## Values of outward shift of the neighbours, maximum shift of a host atom and defect formation energy across antimony vacancies

Using SevenNet at the SevenNet-0 level, we calculated the outward shift of the neighbours, maximum shift of a host atom and defect formation energy of 17 antimony vacancies. The table summarizes the results.

| crystal | crystal structure | defect | mean outward shift of neighbours (Å) | max. shift of a host atom (Å) | defect formation energy (eV) |
|---|---|---|---|---|---|
| InSb | zinc blende | Sb vacancy, cell of 31 atoms | -0.552 | 0.552 | 1.435 |
| In4SbAs2P | Pmm2 | Sb vacancy, cell of 31 atoms | -0.465 | 0.624 | 1.287 |
| Al2SbP | P-4m2 | Sb vacancy, cell of 31 atoms | -0.463 | 0.606 | 2.017 |
| In6Sb2AsP3 | P3m1 | Sb vacancy (site 2 of 2), cell of 35 atoms | -0.462 | 0.523 | 1.168 |
| In5Sb2AsP2 | R3m | Sb vacancy (site 1 of 2), cell of 29 atoms | -0.456 | 0.558 | 1.105 |
| Ga2SbP | P-4m2 | Sb vacancy, cell of 31 atoms | -0.426 | 0.606 | 1.094 |
| GaInSb2 | C2 | Sb vacancy (next to 2 Ga and 2 In), cell of 35 atoms | -0.346 | 0.751 | 1.518 |
| BiSbTe2Se | – | Sb vacancy (next to 1 Se and 5 Te), sheet, cell of 19 atoms | -0.049 | 1.487 | 1.071 |
| Th2SbN2 | I4/mmm | Sb vacancy, −2% biaxial strain in the (001) plane, cell of 24 atoms | -0.027 | 0.136 | -0.053 |
| La2CuAgSb4 | P-4m2 | Sb vacancy (site 2 of 3), cell of 31 atoms | 0.006 | 0.092 | 0.930 |
| Al3Ga2Sb5 | R3m | Sb vacancy (site 1 of 5), cell of 29 atoms | 0.017 | 0.035 | 1.722 |
| Ga4In2Sb5As | Pm | Sb vacancy (site 2 of 5), cell of 23 atoms | 0.036 | 0.074 | 1.780 |
| Bi2Sb4Te9 | – | Sb vacancy (site 1 of 4), sheet, cell of 29 atoms | 0.104 | 0.324 | 0.909 |
| NiSb | NiAs type | Sb vacancy, cell of 47 atoms | 0.118 | 0.137 | 1.641 |
| CoSb3 | Im-3 | Sb vacancy, cell of 31 atoms | 0.185 | 0.185 | 1.706 |
| BaSb2O6 | P-31m | Sb vacancy, cell of 26 atoms | 0.186 | 0.294 | 12.286 |
| TiSb2 | I4/mcm | Sb vacancy, cell of 23 atoms | 0.253 | 0.258 | 0.539 |

Among these crystals, the defect formation energy of the Sb vacancy in BaSb2O6 is highest, at 12.286 eV. That of the Sb vacancy in Th2SbN2 is lowest, at -0.053 eV. Knowing the maximum shift of a host atom of a crystal in this table says little about its defect formation energy.

All defects are neutral, and their energies refer to atoms exchanged with the pure elements.